Formation energy, mean nearest-neighbour distance and net spin moment per atom of selected crystals of space group C222

The formation energy, mean nearest-neighbour distance and net spin moment per atom of 9 crystals of space group C222 were determined by r2SCAN calculations in VASP and are presented below.

```
crystal    formation energy (eV/atom)  mean nearest-neighbour distance (Å)  net moment per atom (μB)
HfV3O8                          -2.89                               1.9185                       0.2
Ti3VO8                          -3.17                               1.9262                       0.1
HfTi2VO8                        -3.28                               1.9469                       0.1
Ti2NbVO8                        -3.08                               1.9524                       0.2
Ti2NbMoO8                       -2.88                               1.9678                       0.2
HfVMo2O8                        -2.57                               1.9767                       0.4
HfTa2VO8                        -3.16                               1.9989                       0.2
Hf2NbMoO8                       -3.14                               2.0129                       0.2
Ti2TaCo6                        -0.05                               2.4435                       0.6
```

The net spin moment per atom generally follows the formation energy, being larger in crystals whose formation energy is higher.

The present calculations do not address whether each of these crystals can be prepared, and certain of them are purely hypothetical.